## Crystals that contain niobium and their densities of states near the Fermi level

The densities of states near the Fermi level of 10 crystals that contain niobium were calculated with PBEsol in FLEUR, and the results are collected in the following table. All values refer to crystal structures that had been relaxed with r2SCAN in an earlier step. Unlike the other columns, the mean atomic mass is determined by the formula alone and was not calculated.

```
crystal    structure  mean atomic mass (u)  DOS within 0.2 eV of the Fermi level (states/eV per atom)
NbCu6Mo        P-6m2                    71                                                       0.90
ZrTi3NbN5       I4mm                    40                                                       0.38
Hf3Nb2N5        C2/m                    79                                                       0.30
NbW3            Ama2                   161                                                       0.65
Hf2Nb3C5        R-3m                    70                                                       0.31
NbC            Pm-3m                    52                                                       1.06
NbCoIrRu        Pmmm                   111                                                       0.90
TaNb2N3         Immm                    68                                                       0.46
Ti2NbGe6        C222                    69                                                       0.34
NbRu          P4/mmm                    97                                                       1.20
```

Among these crystals, NbRu has the highest density of states near the Fermi level (1.20 states/eV per atom) and Hf3Nb2N5 the lowest density of states near the Fermi level (0.30 states/eV per atom). Within this set, the density of states near the Fermi level gives no useful indication of the mean atomic mass. Among the entries, 3 crystals contain nitrogen. Their mean density of states near the Fermi level is 0.38 states/eV per atom, against 0.77 states/eV per atom for the rest of the table.